Calculated surface energy and mean nearest-neighbour distance of films that contain selenium

The table below lists the calculated surface energy and mean nearest-neighbour distance of 14 films that contain selenium, obtained with CHGNet 0.3.0 in the chgnet package.

```
crystal	crystal structure	film	surface energy (J/m²)	mean nearest-neighbour distance (Å)
PdSe2(010)	Pa-3	6.4 Å	0.04	2.47
Sc2SeC(11-20)	R-3m	3.5 Å	1.13	2.31
Zn4CdSe5(100)	I-4m2	4.0 Å	0.18	2.42
ZnSe(10-10)	wurtzite	3.5 Å	0.18	2.40
Mg6Te2SeS3(10-10)	P31m	19.2 Å	0.29	2.51
Ca2Zn2SeS3(11-20)	P3m1	10.4 Å	0.27	2.47
CrSe(10-10)	NiAs type	6.5 Å	0.25	2.60
Ni2SeS(11-20)	P-6m2	3.6 Å	0.02	2.24
ZnHgTeSe(11-20)	R3m	4.4 Å	0.07	2.52
ZnCd3Se2S2(010)	Cm	10.4 Å	0.18	2.47
FeSe(10-10)	NiAs type	6.6 Å	0.36	2.47
Mg5Te3Se2(100)	C2/m	13.7 Å	0.15	2.78
TlCuSe2(110)	I-42d	6.2 Å	0.15	2.44
MgZnSe2(10-10)	P6_3mc	10.8 Å	0.36	2.46
```

The highest surface energy in the table belongs to Sc2SeC(11-20) (1.13 J/m²), and the lowest to Ni2SeS(11-20) (0.02 J/m²). We find no consistent pattern linking the mean nearest-neighbour distance to the surface energy in this table.